Calculated lattice parameter a and density for crystals of space group Pm-3m that contain sulfur

The table lists the lattice parameter a and density of 12 crystals of space group Pm-3m that contain sulfur, calculated with r2SCAN in the unnamed plane-wave code.

| crystal | a (Å) | density (g/cm³) |
|---|---|---|
| Lu4Se3S | 5.548 | 9.419 |
| Hg3SI | 5.323 | 8.378 |
| Pb4Se3S | 6.134 | 7.899 |
| CdPb3S4 | 5.860 | 7.115 |
| Zr4Se3S | 5.416 | 6.624 |
| Cd3PbS4 | 5.593 | 6.385 |
| ZnIn3Se3S | 5.674 | 6.170 |
| In4Se3S | 5.815 | 6.149 |
| Zn4Se3S | 5.257 | 6.064 |
| La4SeS3 | 5.947 | 5.769 |
| In4SeS3 | 5.701 | 5.684 |
| Li8SO3 | 4.890 | 1.925 |

No clear link between the density and the lattice parameter a appears in these data. Pb4Se3S has the largest lattice parameter a, 6.134 Å, while Li8SO3 has the smallest, 4.890 Å.